**Band gaps of crystals that contain carbon**

Below are the band gaps of 6 crystals that contain carbon. The values come from PBE0@PBE calculations done in GPAW, not from measurement. We did not relax the structures with the same method: that step was done with rev-vdW-DF2. Unlike the other columns, the mean atomic mass is simply worked out from the formula.

| crystal | structure | band gap (eV) | mean atomic mass (u) |
|---|---|---|---|
| AlBCO | P3m1 | 3.00 | 16.45 |
| SiC | P-6m2 | 3.04 | 20.05 |
| GeSiC2 | Pmm2 | 2.93 | 31.18 |
| GeSiC2 | P-6m2 | 2.84 | 31.18 |
| GeSiC2 | Amm2 | 2.87 | 31.18 |
| SiSnC2 | P-6m2 | 1.75 | 42.70 |

The band gap ranges from 1.75 eV for SiSnC2 to 3.04 eV for SiC. In most cases, the crystal with the higher mean atomic mass has the smaller band gap. Compare SiC and AlBCO: SiC has a higher mean atomic mass, 20.05 u against 16.45 u, and still its band gap of 3.04 eV is larger than the 3.00 eV of AlBCO.